### A survey of crystals of four elements: computed maximum zone-centre phonon frequency without LO shift, band gap and minimum optical phonon frequency

The table below collects the maximum zone-centre phonon frequency without LO shift, band gap and minimum optical phonon frequency of 13 crystals of four elements, all of which were calculated at the PBEsol level with the unnamed code.

```
crystal     structure  max. phonon at Γ, no LO shift (cm⁻¹)  band gap (eV)  min. optical phonon at Γ (cm⁻¹)
SrCaSbI          Pmmm                                166.33          0.000                            40.99
TlCd2AgSe4      I-42m                                187.98          0.000                            33.59
ScAlAsN          P3m1                                645.80          0.788                           134.57
Ti4AlInC2       P-6m2                                657.58          0.000                            82.53
MgZnW2O6           R3                                707.28          0.000                          -224.67
RuW2MoC4         Pmm2                                741.24          0.000                           166.40
ScAl2GaO6       P-3m1                                750.57          3.388                           114.09
Hf2NbVO8          I-4                                754.55          0.000                           -53.87
YScAl2O6        I-42m                                816.00          3.016                          -237.48
CdWPb2O6         Imm2                                828.19          2.743                           -79.59
AlWCO            P3m1                                855.74          0.000                           112.58
SiSnN2O            Cc                                947.94          2.296                           112.67
Y2CN2O2         P-3m1                               2112.30          3.906                           120.47
```

Knowing the minimum optical phonon frequency of a crystal in this set says little about its band gap, since the two vary without any evident pattern. The highest minimum optical phonon frequency in the set belongs to RuW2MoC4 (166.40 cm⁻¹), and the lowest to YScAl2O6 (-237.48 cm⁻¹).

Where the table reports a negative phonon frequency, this should be read as an imaginary frequency, which in turn shows that the crystal is not stable in the form considered.